## Crystals that contain silicon: mean nearest-neighbour distances

The table lists the mean nearest-neighbour distances of 17 crystals that contain silicon, calculated with PBE in CP2K. Mean atomic masses need no calculation of the kind above. They are read off the chemical formula.

| crystal | structure | mean atomic mass (u) | mean nearest-neighbour distance (Å) |
|---|---|---|---|
| SiGe5 | I-4m2 | 65 | 2.470 |
| Si3Pb | P-4m2 | 73 | 2.486 |
| ZrCoNiSi2 | I-4m2 | 53 | 2.392 |
| Ti2NiMoSi4 | Pm | 45 | 2.396 |
| NiPd3Si2Ge2 | Pm | 72 | 2.426 |
| Pd4SiGe3 | Pm | 84 | 2.507 |
| ZrTi2VSi2Ge2 | Pmm2 | 55 | 2.585 |
| TiCo6Si5Ge | P-6m2 | 47 | 2.368 |
| MgSiN2 | I-42d | 20 | 1.853 |
| TiNiSi4 | R-3m | 36 | 2.375 |
| HfSi2O6 | C2 | 37 | 1.664 |
| Cs2SiF6 | Fm-3m | 45 | 2.064 |
| ScAlSi2O7 | C2 | 22 | 1.705 |
| NiPtSi4 | R-3m | 61 | 2.389 |
| HfSi2 | Fddd | 78 | 2.636 |
| Co2NiSi6 | Cmmm | 38 | 2.318 |
| SiGe4Sn3 | R3 | 84 | 2.569 |

Crystals with a higher mean atomic mass mostly have a larger mean nearest-neighbour distance as well. The tendency does not hold for Si3Pb and ZrTi2VSi2Ge2. Although Si3Pb has a higher mean atomic mass (73 u against 55 u), its mean nearest-neighbour distance of 2.486 Å is smaller than the 2.585 Å of ZrTi2VSi2Ge2. The mean nearest-neighbour distance ranges from 1.664 Å for HfSi2O6 to 2.636 Å for HfSi2.